Crystals of space group P3m1 compared by minimum optical phonon frequency, elastic constant C11 and elastic constant C12

Calculations with PET-MAD-S 1.6 in UPET gave the minimum optical phonon frequency, elastic constant C11 and elastic constant C12 of the 14 crystals of space group P3m1 in this table.

| crystal | min. optical phonon at Γ (cm⁻¹) | C11 (GPa) | C12 (GPa) |
|---|---|---|---|
| CsHfTlF6 | 35.9 | 38.5 | 25.14 |
| MgSnTeSe | 51.1 | 49.4 | 47.32 |
| Mg3ZnHg2Te6 | 13.8 | 52.9 | 30.47 |
| Si3Sn4Pb9 | 12.9 | 57.9 | 27.85 |
| MgBeCd2Te4 | 24.6 | 58.7 | 30.60 |
| Mg4TeSe3 | 36.5 | 67.6 | 34.92 |
| Zn2Ga5Ge | 21.9 | 79.5 | 49.83 |
| ScAlP2 | 75.5 | 103.3 | 52.27 |
| Zn3TeSeS | 47.6 | 103.5 | 38.15 |
| CuAuPdSn2 | 32.3 | 122.6 | 89.33 |
| Nb4P3C | 52.0 | 280.6 | 120.39 |
| YAl4InN6 | 41.8 | 288.9 | 105.68 |
| TaNbC | 127.3 | 395.7 | 137.16 |
| NbW3CN3 | 68.0 | 478.4 | 188.19 |

The highest elastic constant C12 belongs to NbW3CN3, at 188.19 GPa, and the lowest elastic constant C12 to CsHfTlF6, at 25.14 GPa. Where the elastic constant C11 is higher, the elastic constant C12 tends to be higher as well. MgBeCd2Te4 breaks this tendency: its elastic constant C11 is higher than that of MgSnTeSe (58.7 GPa against 49.4 GPa), yet its elastic constant C12 is lower (30.60 GPa against 47.32 GPa).